The table lists maximum atomic spin moment and density of states near the Fermi level for 10 point defects in crystals that contain iron. All values were calculated with PBE in VASP 6.6.1. Relaxation of the structures was done earlier, with PBEsol.

```
crystal  crystal structure                                                            defect  max. spin moment of an atom (μB)  DOS within 0.4 eV of the Fermi level (states/eV per atom)
FeCoB2              Pmn2_1                                                            25% Al                             0.580                                                      0.523
FeGe                P6/mmm                                                          16.7% Si                             1.381                                                      0.782
YAl8Fe4             I4/mmm                       Al vacancy (14-fold site), cell of 25 atoms                             1.578                                                      0.637
ZrFe2          cubic Laves                                      Fe vacancy, cell of 23 atoms                             1.684                                                      0.998
HfFe2          cubic Laves                                        Ta-doped, cell of 24 atoms                             1.774                                                      0.898
Fe3C                  Pnma                                                             25% B                             2.009                                                      0.929
AlFe3           Cu3Au type                               Fe-on-Al antisite, cell of 32 atoms                             2.478                                                      0.831
FePdPb4               I422                                                            25% Cu                             2.549                                                      0.647
Fe2NiPt             P4/mmm                                                            25% Co                             2.691                                                      0.845
NbFeO4                Cmmm  N-doped, +2% biaxial strain in the (001) plane, cell of 24 atoms                             3.928                                                      0.312
```

The maximum atomic spin moment does not follow the density of states near the Fermi level in any clear way in these data. The highest density of states near the Fermi level is that of the Fe vacancy in ZrFe2, at 0.998 states/eV per atom. The lowest density of states near the Fermi level is that of N-doped NbFeO4, at 0.312 states/eV per atom.